**Table of surface energy and mean nearest-neighbour distance for films with (111) faces**

The surface energy and mean nearest-neighbour distance given here for 13 films with (111) faces are calculated values, obtained with PET-OMat-S in UPET.

| crystal | crystal structure | film | surface energy (J/m²) | mean nearest-neighbour distance (Å) |
|---|---|---|---|---|
| Mn8N(111) | Fm-3m | 16.5 Å | 2.59 | 2.037 |
| Co(111) | fcc | 12.2 Å | 2.06 | 2.453 |
| Mo(111) | bcc | 5.5 Å | 2.87 | 2.510 |
| Al3Co(111) | Cu3Au type | 13.0 Å | 0.86 | 2.578 |
| Cu3Pd(111) | Cu3Au type | 8.6 Å | 1.38 | 2.592 |
| AlCu3(111) | Cu3Au type | 4.3 Å | 1.30 | 2.592 |
| Cu3Pt(111) | Cu3Au type | 8.5 Å | 1.47 | 2.595 |
| FePd3(111) | Cu3Au type | 8.8 Å | 1.43 | 2.647 |
| TiAl3(111) | Cu3Au type | 6.8 Å | 1.08 | 2.755 |
| Pd(111) | fcc | 15.9 Å | 1.26 | 2.783 |
| Ti3Ag(111) | Cu3Au type | 9.5 Å | 1.58 | 2.824 |
| Mg2Sn(111) | antifluorite | 15.7 Å | 0.43 | 2.908 |
| Cs2ZrI6(111) | Fm-3m | 6.7 Å | 0.02 | 3.134 |

Values of surface energy extend from 0.02 J/m², calculated for Cs2ZrI6(111), up to 2.87 J/m², calculated for Mo(111). As a rule, crystals whose surface energy is higher have a smaller mean nearest-neighbour distance. An exception is formed by Ti3Ag(111) and Al3Co(111): Ti3Ag(111) has the higher surface energy (1.58 J/m² against 0.86 J/m²), yet its mean nearest-neighbour distance is larger (2.824 Å against 2.578 Å).